### Calculated distance to the site's neighbours, maximum gap near the Fermi level and change in volume per atom for point defects in crystals that contain barium

The 8 point defects in crystals that contain barium in the table below are compared by their distance to the site's neighbours, maximum gap near the Fermi level and change in volume per atom. Every entry is a calculated value, obtained with r2SCAN as implemented in the unnamed code.

| crystal | crystal structure | defect | mean distance to neighbours (Å) | max. gap near the Fermi level (eV) | change in volume (%) |
|---|---|---|---|---|---|
| Ba2In2O5 | Ima2 | Ge-doped, cell of 36 atoms | 1.98 | 1.3 | −2.5 |
| BaS | rock salt | 6.25% N | 3.07 | 1.5 | −1.7 |
| Ba2SiTe4 | P2_1/m | Sr-doped, cell of 28 atoms | 3.50 | 1.5 | −0.9 |
| BaYAgTe3 | Cmcm | Bi-doped, cell of 36 atoms | 3.06 | 0.9 | −0.1 |
| BaZrO3 | I4/mcm | Sb-doped, cell of 30 atoms | 2.13 | 2.6 | 0.4 |
| BaAl2O4 | P6_322 | S-doped, cell of 42 atoms | 2.24 | 4.4 | 4.4 |
| BaO | NiAs type | 6.25% Br | 3.08 | 2.9 | 4.8 |
| Ba3Nb2O8 | R-3m | 12.5% S | 2.32 | 4.2 | 10.2 |

As a rule, though not without exceptions, the maximum gap near the Fermi level rises with the change in volume per atom. The tendency does not hold everywhere. For Bi-doped BaYAgTe3, the change in volume per atom is −0.1 %, above the −1.7 % of BaS with 6.25% N, but the maximum gap near the Fermi level of Bi-doped BaYAgTe3, 0.9 eV, is smaller than that of BaS with 6.25% N, 1.5 eV. Averaged over the 5 crystals that contain oxygen, the maximum gap near the Fermi level is 3.1 eV. For the remainder, the average is 1.3 eV.